The following table collects the Poisson's ratio, elastic constant C12 and lattice parameter a for 7 crystals of space group P6_3mc. Every entry comes from a calculation with SevenNet-0 in SevenNet.

| crystal | Poisson's ratio | C12 (GPa) | a (Å) |
|---|---|---|---|
| WSiC2 | 0.3914 | 175 | 3.11 |
| VMnFe4 | 0.3261 | 109 | 4.64 |
| CaHgSO | 0.3192 | 51 | 3.90 |
| CaInAsO | 0.2786 | 33 | 4.06 |
| CaAlAsO | 0.2661 | 35 | 3.89 |
| CaGaAsO | 0.2745 | 32 | 3.94 |
| TaSiC2 | 0.3398 | 138 | 3.22 |

In most rows, the Poisson's ratio is higher when the elastic constant C12 is higher. This is a tendency rather than a strict rule. An exception appears with CaAlAsO and CaInAsO. Although CaAlAsO has the higher elastic constant C12 (35 GPa against 33 GPa), its Poisson's ratio of 0.2661 is lower than the 0.2786 of CaInAsO. If we sort by Poisson's ratio, WSiC2 comes out on top with 0.3914 and CaAlAsO ends up last with 0.2661.